## Calculated surface energy, mean nearest-neighbour distance and ionisation energy of films that contain tin

Calculations with PBE in VASP gave the surface energy, mean nearest-neighbour distance and ionisation energy shown here. The set covers 11 films that contain tin.

| crystal | crystal structure | film | surface energy (J/m²) | mean nearest-neighbour distance (Å) | ionisation energy (eV) |
|---|---|---|---|---|---|
| SnCO4(100) | I-4 | 4.8 Å | 0.5 | 1.51 | 7.730 |
| GeSnO4(001) | P2_1/c | 5.0 Å | 1.0 | 1.84 | 7.378 |
| HfSnO4(010) | Cmmm | 10.4 Å | 1.2 | 2.03 | 6.968 |
| CdSnO3(100) | C2/m | 17.4 Å | 0.7 | 2.10 | 6.823 |
| ZnSnO3(0001) | R-3 | 4.8 Å | 0.3 | 1.95 | 6.689 |
| Cs2SnI4Br2(101) | I4/mmm | 13.6 Å | 0.0 | 3.03 | 5.694 |
| Tl2CdSnTe4(100) | I-42m | 8.7 Å | 0.1 | 2.99 | 5.411 |
| SnS(010) | Pnma | 8.1 Å | 0.3 | 2.56 | 5.071 |
| ZnSnBi2(11-20) | R3m | 4.7 Å | 0.3 | 2.79 | 4.425 |
| Sn2SbCl(11-20) | R-3m | 9.0 Å | 0.3 | 2.87 | 4.114 |
| K2Sn2SbAs(11-20) | P3m1 | 8.7 Å | 0.3 | 2.96 | 2.529 |

A larger mean nearest-neighbour distance usually goes with a lower surface energy in this table. The trend fails for HfSnO4(010) against SnCO4(100). Mean nearest-neighbour distance: 2.03 Å and 1.51 Å. Surface energy: 1.2 J/m² and 0.5 J/m². The surface energy of HfSnO4(010) is higher despite the larger mean nearest-neighbour distance. Group 1: the 5 crystals that contain oxygen, mean surface energy 0.7 J/m². Group 2: all others, mean surface energy 0.2 J/m². Of all entries, HfSnO4(010) shows the highest surface energy, 1.2 J/m². At the other end is Cs2SnI4Br2(101), with 0.0 J/m².